For 7 crystals of space group P2/m, I ran rSCAN calculations in VASP and collected the densities of states near the Fermi level in the table below. The crystal structures were relaxed with PBEsol beforehand, and these calculations use those geometries. Unlike the other columns, the mean atomic mass comes from the formula, not from the calculations.

```
crystal     DOS within 0.2 eV of the Fermi level (states/eV per atom)  mean atomic mass (u)
Nb5W                                                            1.161                 108.1
CaTiCd4Sb4                                                      0.132                 102.5
TaW2Mo                                                          0.353                 161.1
Al3Cu2Ru5                                                       0.995                  71.3
Ti4Si3Ge                                                        0.477                  43.5
WMo5                                                            0.539                 110.6
Fe3NiSb4                                                        0.780                  89.2
```

Nb5W has the highest density of states near the Fermi level in the table at 1.161 states/eV per atom, and CaTiCd4Sb4 the lowest density of states near the Fermi level at 0.132 states/eV per atom. There is no clear trend between the mean atomic mass and the density of states near the Fermi level here.